### Work function, mean nearest-neighbour distance and density of states near the Fermi level in a set of films with (111) faces

For 11 films with (111) faces, the work function, mean nearest-neighbour distance and density of states near the Fermi level were calculated with LDA using VASP, and the results are given below.

| crystal | crystal structure | film | work function (eV) | mean nearest-neighbour distance (Å) | DOS within 0.2 eV of the Fermi level (states/eV per atom) |
|---|---|---|---|---|---|
| LuYMg6(111) | – | 10 Å, Y at the surface | 3.652 | 3.10 | 0.8 |
| LiLuMg6(111) | – | 10 Å, Li at the surface | 3.691 | 3.05 | 0.7 |
| LuMg3(111) | Cu3Au type | 7.8 Å | 3.776 | 3.16 | 0.9 |
| Al9Co5Sb6(111) | – | 11 Å, Sb at the surface | 3.897 | 2.53 | 0.6 |
| Mg3Cd(111) | Cu3Au type | 10.0 Å | 4.077 | 3.05 | 0.5 |
| Al2In4Au3(111) | – | 11 Å, Al at the surface | 4.476 | 2.77 | 0.4 |
| NiSi2(111) | fluorite | 12.4 Å | 4.689 | 2.30 | 0.3 |
| InPd3(111) | Cu3Au type | 6.8 Å | 5.069 | 2.74 | 0.8 |
| NiRu2(111) | – | 13 Å, Ni at the surface | 5.075 | 2.54 | 1.5 |
| Ru(111) | – | 13 Å, Ru at the surface | 5.385 | 2.60 | 1.2 |
| Ni5Ru2(111) | – | 14 Å, Ru at the surface | 5.582 | 2.42 | 1.6 |

The mean nearest-neighbour distance ranges from 2.30 Å for NiSi2(111) to 3.16 Å for LuMg3(111). The mean nearest-neighbour distance and the work function tend to move in opposite directions: a larger mean nearest-neighbour distance usually goes with a smaller work function.

InPd3(111) and Al9Co5Sb6(111) break the pattern. The mean nearest-neighbour distance is 2.74 Å for InPd3(111) and 2.53 Å for Al9Co5Sb6(111), yet the work function of InPd3(111), 5.069 eV, is larger than the 3.897 eV of Al9Co5Sb6(111). Another exception is found for Ru(111). With 2.60 Å, its mean nearest-neighbour distance is larger than the 2.30 Å of NiSi2(111), but its work function (5.385 eV) is larger than that of NiSi2(111) (4.689 eV).